**A look at band gap and effective electron mass across crystals that contain zinc**

So what's in the table: 8 crystals that contain zinc, with band gap and effective electron mass for each, worked out using LDA in Quantum ESPRESSO. The atomic positions and cells were relaxed with PBE first.

```
crystal             band gap (eV)  electron mass (mₑ)
Zn4TeSe3 (P-43m)             0.70                0.06
ZnCdSeS (Pmm2)               0.61                0.08
CaZnCdS3 (P3m1)              1.26                0.16
ZnBeCdS3 (P3m1)              1.50                0.18
MgZnAl4O8 (F-43m)            4.25                0.36
ZnPbTeSe (R3m)               0.80                0.44
ZnSO4 (F-43m)                4.19                0.51
Cs2ZrZn3F12 (R-3m)           3.60                0.52
```

In most cases, a crystal with a larger effective electron mass also has a larger band gap. ZnPbTeSe and ZnBeCdS3 don't follow the trend. The effective electron mass of ZnPbTeSe is 0.44 mₑ, that of ZnBeCdS3 0.18 mₑ, yet ZnPbTeSe has the smaller band gap: 0.80 eV against 1.50 eV. Compare Cs2ZrZn3F12 with MgZnAl4O8 as well: Cs2ZrZn3F12 has a larger effective electron mass, 0.52 mₑ against 0.36 mₑ, and still its band gap of 3.60 eV is smaller than the 4.25 eV we get for MgZnAl4O8. MgZnAl4O8 has the largest band gap here, 4.25 eV. At the other end is ZnCdSeS, with 0.61 eV. Take the 3 crystals that contain selenium: mean band gap 0.70 eV. The others: mean band gap 2.96 eV. Band gaps calculated with LDA are usually smaller than measured ones. One caveat: whether all of these crystals can be made is not something this kind of calculation shows, and some exist only on paper.